This table holds calculated band gap and formation energy for 11 crystals of space group C222. The method was PBEsol, and the program was GPAW 26.7.0. Mean atomic mass comes from the formula, not from the calculations.

| crystal | band gap (eV) | mean atomic mass (u) | formation energy (eV/atom) |
|---|---|---|---|
| In8CdFe | 0.00 | 108.7 | 0.111 |
| Rb3Ga4TlTe4Se4 | 1.25 | 97.9 | -0.693 |
| GaGe2Sb3Se8 | 0.00 | 86.6 | -0.190 |
| ZrHf2O6 | 4.60 | 60.5 | -3.147 |
| Sc2GeSnSb2S8 | 0.20 | 55.8 | -0.816 |
| Y2Fe3CoB4 | 0.00 | 44.8 | -0.520 |
| ZrV3Si8 | 0.00 | 39.1 | -0.524 |
| ZrHfSi2O8 | 3.65 | 37.8 | -2.939 |
| Si2SnO6 | 3.29 | 30.1 | -2.267 |
| Al2B4PN5 | 1.80 | 16.5 | -0.794 |
| Be2CuH6 | 0.00 | 9.7 | 0.188 |

Group 1: the 3 crystals that contain oxygen, mean band gap 3.85 eV. Group 2: all others, mean band gap 0.41 eV. A higher formation energy usually goes with a smaller band gap in this table. Rb3Ga4TlTe4Se4 goes against this. Its formation energy is higher than that of Sc2GeSnSb2S8 (-0.693 eV/atom against -0.816 eV/atom). Yet its band gap is larger (1.25 eV against 0.20 eV).

The band gaps here come from PBEsol. They are usually smaller than measured values.